Below are the volume per atom, Fermi velocity and density of 7 crystals of two elements. None of these values is measured: each was calculated with OFR2, using VASP 6.6.1.

```
crystal   structure  volume per atom (Å³)  mean Fermi velocity (×10⁵ m/s)  density (g/cm³)
Ni3Sn    Cu3Au type                 12.45                           1.477            9.832
AlRu      CsCl type                 13.18                           5.664            8.064
TiPd           Pmma                 15.19                           3.111            8.432
TaAl3        I4/mmm                 15.51                           3.234            7.009
GaP       rock salt                 16.59                           8.050            5.038
AuSn      CsCl type                 21.26                          12.444           12.329
BiTe      rock salt                 32.75                          11.703            8.534
```

The highest Fermi velocity here is that of AuSn, 12.444 ×10⁵ m/s, and the lowest is found for Ni3Sn, 1.477 ×10⁵ m/s. As the Fermi velocity becomes higher, the volume per atom mostly becomes larger too, with some exceptions. Compare AlRu with TiPd: AlRu has the higher Fermi velocity (5.664 ×10⁵ m/s against 3.111 ×10⁵ m/s) but the smaller volume per atom (13.18 Å³ against 15.19 Å³).